# Formation energy and electronic permittivity of crystals of space group P4/mmm

The table lists formation energy and electronic permittivity for 7 crystals of space group P4/mmm, calculated with PBE in VASP.

```
crystal	formation energy (eV/atom)	electronic relative permittivity
RbKIBr	-1.703	2.6
CaPbF4	-3.144	2.8
Ca2ZrSnO6	-2.622	4.4
NaLaHf2O6	-3.271	4.5
Ca2InAgO4	-1.682	4.5
KTlI2	-1.122	4.6
BaSrTi2O6	-3.122	6.6
```

No clear link between the electronic permittivity and the formation energy appears here. The highest formation energy is found for KTlI2 and the lowest formation energy for NaLaHf2O6, at -1.122 eV/atom and -3.271 eV/atom.